The table below lists the density of states near the Fermi level and defect formation energy of 13 point defects in crystals that contain sulfur, all calculated with r2SCAN+D3(BJ) in GPAW.

```
crystal      crystal structure                                               defect  DOS within 0.4 eV of the Fermi level (states/eV per atom)  defect formation energy (eV)
ZrWMo2S8                  Pmm2           Mo vacancy (site 1 of 2), cell of 23 atoms                                                        0.2                          4.36
Sn2TeS3                   P3m1    Te-on-Sn antisite (next to 6 S), cell of 24 atoms                                                        0.2                          1.83
Bi3Sb3Se4S2               P3m1           Sb vacancy (site 3 of 3), cell of 35 atoms                                                        0.3                          1.00
Pt5TeSe8S                 P3m1           Pt vacancy (site 5 of 5), cell of 44 atoms                                                        0.3                          2.68
NbMo3S8                   Pmm2            S vacancy (site 4 of 4), cell of 23 atoms                                                        0.3                          3.53
NbWS4                     Pmma                          W vacancy, cell of 23 atoms                                                        0.3                          4.86
Ta2WMoS8                  Pmm2  S vacancy (next to 1 Mo and 2 Ta), cell of 23 atoms                                                        0.3                          3.30
Pt3Se4S2                  P3m1           Pt vacancy (site 3 of 3), cell of 35 atoms                                                        0.3                          4.07
NbWSe3S                   P3m1                   Se-on-S antisite, cell of 24 atoms                                                        0.3                          0.44
TaWSe3S                   P3m1                   Se-on-S antisite, cell of 24 atoms                                                        0.3                          0.42
TaMoTeS3                  P3m1                         Ta vacancy, cell of 23 atoms                                                        0.4                          5.85
TiMoTe2S2                P-6m2                          S vacancy, cell of 23 atoms                                                        0.4                          1.16
TiTa2MoS8                 Pmm2    Mo-on-Ta antisite (site 2 of 2), cell of 24 atoms                                                        0.5                          0.66
```

Comparing the density of states near the Fermi level with the defect formation energy, no clear trend emerges across these crystals. The defect formation energy ranges from 0.42 eV for the Se-on-S antisite in TaWSe3S to 5.85 eV for the Ta vacancy in TaMoTeS3. Defect energies are for neutral defects, with atoms exchanged with the pure elements.